### Volume per atom, minimum direct gap and density for a set of crystals that contain oxygen

The volume per atom, minimum direct gap and density of 14 crystals that contain oxygen are given in the table below. None of these values is measured: each was calculated with PBEsol in VASP.

| crystal | volume per atom (Å³) | minimum direct gap (eV) | density (g/cm³) |
|---|---|---|---|
| Ca3SeO2 (I4/mmm) | 18.179 | 2.19 | 3.52 |
| ZrGe3O8 (Pmmm) | 10.363 | 1.11 | 5.84 |
| Li2SO4 (Cmcm) | 9.697 | 6.47 | 2.69 |
| BaCdAs2O7 (P-1) | 14.666 | 2.66 | 5.27 |
| MgZn3O4 (R3m) | 11.851 | 0.99 | 4.98 |
| CaSc2ZrO6 (R32) | 12.160 | 3.13 | 4.33 |
| LuYSc2O6 (P4/mmm) | 12.438 | 2.42 | 6.00 |
| Y2O3 (P-42_1c) | 17.543 | 3.46 | 4.27 |
| BaSnP2O8 (P-3m1) | 14.753 | 3.66 | 4.18 |
| YAgSO (Pmm2) | 17.868 | 1.05 | 5.69 |
| LuIn2BiO6 (P-3m1) | 14.437 | 1.90 | 8.16 |
| CsLuSn2O6 (I-42m) | 13.383 | 0.88 | 7.96 |
| TaV2PO10 (P4) | 11.839 | 1.46 | 4.75 |
| MgTiB2O6 (R-3) | 9.085 | 2.96 | 3.47 |

Broadly speaking, the density falls as the minimum direct gap rises, though there are some exceptions. One exception concerns LuYSc2O6 and MgZn3O4. The minimum direct gap is larger for LuYSc2O6 (2.42 eV) than for MgZn3O4 (0.99 eV), while the density of LuYSc2O6, at 6.00 g/cm³, is higher than that of MgZn3O4, at 4.98 g/cm³. Of the crystals in the table, Li2SO4 has the largest minimum direct gap (6.47 eV) and CsLuSn2O6 has the smallest minimum direct gap (0.88 eV).